Table of minimum direct gap, electron affinity and ionisation energy for films that contain sulfur

I calculated the minimum direct gap, electron affinity and ionisation energy of 7 films that contain sulfur with PBEsol+D3(BJ) in GPAW 26.7.0, and the table below lists the results. All geometries come from an earlier relaxation with PBEsol.

| crystal | crystal structure | film | minimum direct gap (eV) | electron affinity (eV) | ionisation energy (eV) |
|---|---|---|---|---|---|
| Zn3HgS4(010) | Cm | 3.9 Å | 2.68 | 3.510 | 6.2 |
| ZnS(110) | zinc blende | 17.0 Å | 2.26 | 3.785 | 6.0 |
| Be3Te2S(110) | – | 12 Å, S at the surface | 2.22 | 2.788 | 5.0 |
| MgCdTeS(11-20) | P3m1 | 6.5 Å | 2.11 | 3.785 | 5.9 |
| ZnCd2SeS2(100) | Imm2 | 6.1 Å | 1.79 | 4.043 | 5.8 |
| ZnHgS2(11-20) | P3m1 | 7.9 Å | 1.57 | 4.369 | 5.9 |
| KLiZnS2(100) | I-4m2 | 5.9 Å | 1.43 | 3.136 | 4.5 |

On the whole the ionisation energy goes up with the minimum direct gap, with some exceptions. One exception is Be3Te2S(110): its minimum direct gap is larger than that of ZnHgS2(11-20) (2.22 eV against 1.57 eV), yet its ionisation energy is lower (5.0 eV against 5.9 eV). The ionisation energy runs from 4.5 eV for KLiZnS2(100) up to 6.2 eV for Zn3HgS4(010).